Table of maximum atomic spin moment and work function across films that contain chromium

For 6 films that contain chromium we calculated the maximum atomic spin moment and work function with AM05, using SIESTA. The results are collected in the table below. Structural relaxation was done separately, with PBEsol, ahead of the calculations reported here.

| crystal | crystal structure | film | max. spin moment of an atom (μB) | work function (eV) |
|---|---|---|---|---|
| CrCuS2(11-20) | R3m | 5.2 Å | 3.2 | 4.836 |
| CrAgTe2(11-20) | P-3m1 | 6.3 Å | 3.3 | 4.689 |
| TiCr2S4(001) | C2/m | 15.8 Å | 2.6 | 4.674 |
| NbCrO4(100) | I-4m2 | 5.8 Å | 2.7 | 4.393 |
| Nb2MnCrP2(100) | Pmn2_1 | 7.0 Å | 3.0 | 3.802 |
| HfTaCrN3(010) | Imm2 | 8.7 Å | 2.4 | 2.773 |

- The table shows a positive tendency between work function and maximum atomic spin moment. A larger work function mostly comes with a larger maximum atomic spin moment.
- When TiCr2S4(001) and Nb2MnCrP2(100) are compared, the tendency is reversed: TiCr2S4(001) has the larger work function, 4.674 eV against 3.802 eV, yet its maximum atomic spin moment is smaller, 2.6 μB against 3.0 μB.
- Compare CrAgTe2(11-20) (work function 4.689 eV) with TiCr2S4(001) (work function 4.674 eV). The work function is nearly the same, yet the maximum atomic spin moment is 3.3 μB in one case and 2.6 μB in the other.
- Of the crystals listed, CrCuS2(11-20) has the largest work function (4.836 eV) and HfTaCrN3(010) has the smallest work function (2.773 eV).